Below are the elastic constant C12, elastic constant C44, formation energy and elastic constant C11 of 8 crystals that contain sulfur. All values were calculated with PET-MAD-S 1.6 in UPET.

```
crystal      structure  C12 (GPa)  C44 (GPa)  formation energy (eV/atom)  C11 (GPa)
Zn4CdSeS4          R3m         47      23.17                       -0.93     109.93
Zn6TeSe2S3        P3m1         46      25.52                       -0.86     105.36
Zn2Hg4Te3S3       P3m1         34      14.35                       -0.34      65.54
SnS2             Fd-3m         35      37.55                       -0.52      72.45
AlCuSeS            R3m         59      20.26                       -0.80     131.93
TiZnCu2S4        I-42m         79      27.80                       -0.93     100.00
Sn4SeS7            R3m         27      25.17                       -0.51      86.45
Zr2SN2        P6_3/mmc        159      52.31                       -2.02     253.02
```

The elastic constant C12 and the formation energy tend to move in opposite directions: a higher elastic constant C12 usually goes with a lower formation energy. Zn2Hg4Te3S3 goes against this tendency: its elastic constant C12 is higher than that of Sn4SeS7 (34 GPa against 27 GPa), yet its formation energy is higher (-0.34 eV/atom against -0.51 eV/atom). The formation energy of Zn2Hg4Te3S3, -0.34 eV/atom, is the highest value in the table, and that of Zr2SN2, -2.02 eV/atom, is the lowest.